Listed below are 10 films with (110) faces together with their mean nearest-neighbour distance and density of states near the Fermi level, as obtained from calculations with PBE in GPAW.

```
crystal        crystal structure                     film  mean nearest-neighbour distance (Å)  DOS within 0.2 eV of the Fermi level (states/eV per atom)
MgIn(110)                 P4/mmm                    9.3 Å                               3.1721                                                       0.46
LuAuSn(110)                    –   7 Å, Au at the surface                               2.8694                                                       0.95
Li2HfAg3(110)                  –  13 Å, Hf at the surface                               2.7530                                                       0.54
Pd(110)                      fcc                    9.8 Å                               2.7269                                                       2.35
ScRu(110)                      –   9 Å, Sc at the surface                               2.7202                                                       0.93
Mo(110)                      bcc                   20.1 Å                               2.6983                                                       0.78
TiTaRe2(110)             Heusler                    8.9 Å                               2.6835                                                       0.86
AlRh(110)              CsCl type                   10.6 Å                               2.5622                                                       0.38
WSiGe(110)                     –   9 Å, Ge at the surface                               2.5610                                                       0.62
NbC(110)             zinc blende                    3.4 Å                               2.0093                                                       1.03
```

No clear relation between density of states near the Fermi level and mean nearest-neighbour distance can be seen in this table.